**Table of maximum atomic spin moment and outward shift of the neighbours for nitrogen vacancies**

Listed here are the maximum atomic spin moment and outward shift of the neighbours of 10 nitrogen vacancies. Each value was computed with PBE in VASP 6.6.1.

<table>
<tr><th>crystal</th><th>crystal structure</th><th>defect</th><th>max. spin moment of an atom (μB)</th><th>mean outward shift of neighbours (Å)</th></tr>
<tr><td>ZrTiCrN3</td><td>P3m1</td><td>N vacancy (next to 3 Ti and 3 Zr), cell of 23 atoms</td><td>2.348</td><td>0.052</td></tr>
<tr><td>Si2GeN4</td><td>Cc</td><td>N vacancy (site 4 of 4), cell of 27 atoms</td><td>0.135</td><td>−0.067</td></tr>
<tr><td>Si3Ge3N8</td><td>P31c</td><td>N vacancy (next to 3 Si), cell of 27 atoms</td><td>0.101</td><td>−0.051</td></tr>
<tr><td>Si3N4</td><td>P6_3/m</td><td>N vacancy (site 2 of 2), cell of 27 atoms</td><td>0.103</td><td>−0.080</td></tr>
<tr><td>Al5GaN6</td><td>P31m</td><td>N vacancy (site 3 of 3), cell of 35 atoms</td><td>0.179</td><td>−0.025</td></tr>
<tr><td>AlN</td><td>wurtzite</td><td>N vacancy, cell of 35 atoms</td><td>0.041</td><td>−0.028</td></tr>
<tr><td>Al5BN6</td><td>R3</td><td>N vacancy (site 4 of 4), cell of 47 atoms</td><td>0.092</td><td>−0.056</td></tr>
<tr><td>Al4GaInN6</td><td>P3m1</td><td>N vacancy (site 1 of 6), cell of 35 atoms</td><td>0.089</td><td>−0.021</td></tr>
<tr><td>Ge3N4</td><td>I-43d</td><td>N vacancy, cell of 27 atoms</td><td>0.103</td><td>−0.082</td></tr>
<tr><td>AlGaB4N6</td><td>P3m1</td><td>N vacancy (site 3 of 6), cell of 47 atoms</td><td>0.111</td><td>0.318</td></tr>
</table>

The maximum atomic spin moment and the outward shift of the neighbours show no clear relation here.